### Calculated mean nearest-neighbour distance, density and effective hole mass of crystals of space group Cm that contain oxygen

Here are 17 crystals of space group Cm that contain oxygen with their mean nearest-neighbour distance, density and effective hole mass. Every value comes from a PBEsol calculation run in VASP.

| crystal | mean nearest-neighbour distance (Å) | density (g/cm³) | hole mass (mₑ) |
|---|---|---|---|
| TiSiN2O | 1.722 | 3.06 | 1.532 |
| Sc2SiGeO7 | 1.753 | 3.82 | 3.024 |
| Mg2MoSiO7 | 1.760 | 3.59 | 3.200 |
| TiGeN2O | 1.803 | 3.87 | 1.584 |
| Sc2HfSiO7 | 1.822 | 4.77 | 2.961 |
| Sc2SiSnO7 | 1.823 | 4.09 | 2.148 |
| LuAl2GaO6 | 1.832 | 5.85 | 2.286 |
| TaVSb2O10 | 1.868 | 5.69 | 2.079 |
| Ti3GeO8 | 1.905 | 4.25 | 2.122 |
| Ta2Nb4O15 | 1.924 | 6.05 | 2.019 |
| Zn6Al3GaO12 | 1.928 | 5.19 | 1.175 |
| LuGa2InO6 | 1.962 | 7.19 | 2.019 |
| HfTi2Pb3O9 | 2.022 | 8.90 | 0.520 |
| HfTiN2O | 2.024 | 8.40 | 0.787 |
| LaSb3O8 | 2.026 | 6.60 | 2.139 |
| Ba3Al2SnO8 | 2.038 | 6.21 | 1.901 |
| Rb3TaNb2O9 | 2.087 | 6.39 | 1.869 |

Of all the crystals here, HfTi2Pb3O9 has the highest density (8.90 g/cm³) and TiSiN2O the lowest (3.06 g/cm³). Look down the table and a trend appears: crystals whose mean nearest-neighbour distance is larger usually have a density that is higher.

Not every crystal fits. Rb3TaNb2O9 has a mean nearest-neighbour distance of 2.087 Å and HfTi2Pb3O9 one of 2.022 Å, so the mean nearest-neighbour distance of Rb3TaNb2O9 is larger. Yet the density of Rb3TaNb2O9 is lower: 6.39 g/cm³ against 8.90 g/cm³. The 5 crystals that contain silicon have a mean density of 3.87 g/cm³, compared with 6.22 g/cm³ for the rest.

Not all of these crystals are necessarily real. Calculations of this kind do not show which ones can be made, and a few exist only on paper.